## Bulk modulus, formation energy, volume per atom and shear modulus for a set of crystals that contain silver

Below are calculated bulk modulus, formation energy, volume per atom and shear modulus for 12 crystals that contain silver. The calculations used MACE-MPA-0 and ran in MACE 0.3.16.

| crystal | structure | bulk modulus (GPa) | formation energy (eV/atom) | volume per atom (Å³) | shear modulus (GPa) |
|---|---|---|---|---|---|
| LuGaAg2O4 | P1 | 122.4 | -1.887 | 14.1 | 41 |
| LaAgTeS | P2_1/c | 53.9 | -1.289 | 25.7 | 23 |
| Cs2K3AgTeO2 | P-4m2 | 20.6 | -1.031 | 35.1 | 10 |
| Cs2CuAgO2 | C2/m | 17.9 | -0.961 | 28.9 | 5 |
| NaAgO | R3m | 52.1 | -0.652 | 16.1 | 13 |
| Hf4Al6AgAu | C2/m | 146.3 | -0.448 | 17.6 | 82 |
| LiAg | CsCl type | 39.6 | -0.226 | 16.1 | 15 |
| Mg12In2CdAg | I4/mmm | 38.7 | -0.077 | 21.9 | 16 |
| AgSe3 | Im-3m | 60.7 | 0.031 | 21.8 | 27 |
| Ga2FeAg | Amm2 | 86.9 | 0.077 | 15.4 | 24 |
| AlAgPt2W12 | P2/m | 298.1 | 0.091 | 15.7 | 93 |
| TiCu2AgMo | I4mm | 133.2 | 0.158 | 14.9 | 39 |

- In most cases, the crystal with the higher bulk modulus has the smaller volume per atom.
- Not every crystal fits. Hf4Al6AgAu has a higher bulk modulus than Ga2FeAg, 146.3 GPa against 86.9 GPa. Yet its volume per atom is larger, 17.6 Å³ against 15.4 Å³.
- AlAgPt2W12 breaks the pattern too when set beside LuGaAg2O4. It has the higher bulk modulus of the two, 298.1 GPa against 122.4 GPa. Its volume per atom of 15.7 Å³ is still larger than the 14.1 Å³ found for LuGaAg2O4.
- The volume per atom ranges from 14.1 Å³ for LuGaAg2O4 up to 35.1 Å³ for Cs2K3AgTeO2.